For 8 crystals of space group P4/mmm that contain carbon, we calculate the lattice parameter a and Fermi velocity with PW91, running the calculations in GPAW, and collect the results in the table below.

```
crystal   a (Å)  mean Fermi velocity (×10⁵ m/s)
HfAlC2   3.2149                            4.27
TaVC2    3.0805                            5.08
TiTaC2   3.1249                            6.69
ZrTaC2   3.2409                            7.45
HfWC2    3.1891                            7.53
HfTaC2   3.2286                            7.81
TaWC2    3.1263                            8.10
TaNbC2   3.1668                            8.42
```

Knowing the lattice parameter a of a crystal here tells us little about its Fermi velocity. Moving one element down its group does not shift the lattice parameter a in a single direction: TiTaC2 3.1249 Å, ZrTaC2 3.2409 Å, HfTaC2 3.2286 Å. No crystal here has a lattice parameter a above that of ZrTaC2, 3.2409 Å, and none falls below that of TaVC2, 3.0805 Å.